## Band gaps for crystals of space group R3

Here are band gaps for 10 crystals of space group R3. The calculations used PBE and were carried out in FLEUR MaX-R8.1. Before these calculations, all structures had been relaxed with r2SCAN. Mean atomic masses were not calculated by the method. They are taken from the formula.

```
crystal,band gap (eV),mean atomic mass (u)
InAu4Bi,0.0,185.28
PtBiSb,0.0,175.27
InAu4Sn,0.0,170.23
Co4Si3Ge,0.0,49.08
In5BN6,0.2,55.75
Ru4Si3Ge,0.2,70.15
YAlIn2O6,2.4,44.15
Al3InO6,3.8,29.18
Al5BN6,4.5,19.15
LuAl3O6,5.1,35.19
```

Where the mean atomic mass is higher, the band gap is usually smaller. Ru4Si3Ge and Co4Si3Ge run against this tendency. The mean atomic mass of Ru4Si3Ge is higher, at 70.15 u against 49.08 u. Yet its band gap is larger, at 0.2 eV against 0.0 eV.